### Crystals that contain indium: calculated bulk modulus and mean nearest-neighbour distance

I calculated the bulk modulus and mean nearest-neighbour distance of 12 crystals that contain indium with PET-MAD-S 1.6+D3(BJ), using UPET, and collect the results in the table below.

```
crystal      structure  bulk modulus (GPa)  mean nearest-neighbour distance (Å)
InSbTeSe2          R3m                37.3                               2.8124
GaInAg2Te4         I-4                45.0                               2.6892
Li2InBiS4         C2/m                50.0                               2.6322
In4Se3S          P-6m2                30.4                               2.6130
In6TeSe2S3          Cm                29.3                               2.6034
In2SeS           P-6m2                30.8                               2.5828
In5As2P3           R3m                63.2                               2.5648
GaInAg2Se4         I-4                53.1                               2.4887
Y2ScInN4         I-4m2               178.5                               2.3059
ZnAlInS4           I-4                48.1                               2.3017
Sc3Al2InN6          Cm               189.5                               2.0951
Y2AlGa2InN6         P1               159.1                               1.9852
```

I find the largest mean nearest-neighbour distance for InSbTeSe2 (2.8124 Å) and the smallest mean nearest-neighbour distance for Y2AlGa2InN6 (1.9852 Å). Crystals with a larger mean nearest-neighbour distance tend to have a lower bulk modulus, although the trend is not strict. I find a departure from this tendency in InSbTeSe2 and In6TeSe2S3. The mean nearest-neighbour distance is 2.8124 Å for InSbTeSe2 and 2.6034 Å for In6TeSe2S3, so it is larger for InSbTeSe2, yet the bulk modulus of InSbTeSe2, 37.3 GPa, is higher than the 29.3 GPa of In6TeSe2S3. I also find the opposite behaviour for Li2InBiS4 and In2SeS, where the larger mean nearest-neighbour distance belongs to Li2InBiS4 (2.6322 Å, compared with 2.5828 Å for In2SeS) but the bulk modulus of Li2InBiS4, 50.0 GPa, is higher than the 30.8 GPa obtained for In2SeS. A similar mean nearest-neighbour distance does not imply a similar bulk modulus here. The mean nearest-neighbour distance of Y2ScInN4 is 2.3059 Å and that of ZnAlInS4 is 2.3017 Å, but their bulk moduli are 178.5 GPa and 48.1 GPa.